## Computed density of states near the Fermi level and formation energy of selected crystals of space group Pm that contain tin

The table below lists the density of states near the Fermi level and formation energy of 14 crystals of space group Pm that contain tin, calculated with PBE in VASP 6.6.1. The mean atomic mass follows from the formula, so it is not a calculated result.

| crystal | DOS within 0.2 eV of the Fermi level (states/eV per atom) | mean atomic mass (u) | formation energy (eV/atom) |
|---|---|---|---|
| Ge6SnC | 0.2 | 71 | 0.3875 |
| Cu2AgSn | 0.3 | 88 | 0.0439 |
| Cd3Pt3SnSb | 0.3 | 145 | −0.2755 |
| Cu3Au2PdSn2 | 0.3 | 116 | −0.1142 |
| Si3Sn4C | 0.3 | 71 | 0.2721 |
| Ag3Au2PdSn2 | 0.3 | 133 | −0.1245 |
| Cu3Ag2PdSn2 | 0.3 | 94 | −0.0537 |
| In3Ag2AuSn2 | 0.4 | 124 | −0.0442 |
| InCuAgSn | 0.4 | 101 | 0.0597 |
| Cu2AgPd3Sn2 | 0.4 | 99 | −0.2529 |
| NiCu3Au2Sn2 | 0.4 | 110 | −0.0422 |
| Si3Sn2Pb3 | 0.4 | 118 | 0.3093 |
| Ni3Au3Sn2 | 0.6 | 126 | −0.0420 |
| Ti2V2Si3Sn | 0.7 | 50 | −0.3526 |

In this table, the mean atomic mass and the formation energy show no clear relation to each other. The formation energy is highest for Ge6SnC and lowest for Ti2V2Si3Sn, with values of 0.3875 eV/atom and −0.3526 eV/atom.